# Crystals of four elements compared by effective hole mass and mean nearest-neighbour distance

Calculations with LDA in VASP give the effective hole mass and mean nearest-neighbour distance of the 14 crystals of four elements collected in the table.

| crystal | structure | hole mass (mₑ) | mean nearest-neighbour distance (Å) |
|---|---|---|---|
| KTlTeCl6 | R-3m | 2.0 | 2.723 |
| Zn5CdTe3Se3 | Cm | 0.2 | 2.480 |
| Al3GaAsP3 | R3m | 0.3 | 2.360 |
| ZrPbBi2O6 | R3 | 0.8 | 2.175 |
| Ti2SnPbO6 | P4/mmm | 0.4 | 2.097 |
| ZrTiPb2O6 | I4/m | 0.6 | 2.090 |
| ScAlGaN3 | Imm2 | 0.5 | 2.053 |
| HfTi2Pb3O9 | Cm | 0.5 | 2.014 |
| La2ScAlO6 | C2/m | 1.4 | 2.003 |
| ScVPb2O6 | Amm2 | 0.5 | 1.941 |
| RbVCrO6 | Imma | 0.9 | 1.928 |
| LuScAl2O6 | P-3m1 | 1.1 | 1.903 |
| Ge4SN4O | Cm | 2.2 | 1.837 |
| B3AsPN | P3m1 | 0.3 | 1.790 |

Knowing the effective hole mass of a crystal in this table tells us little about its mean nearest-neighbour distance.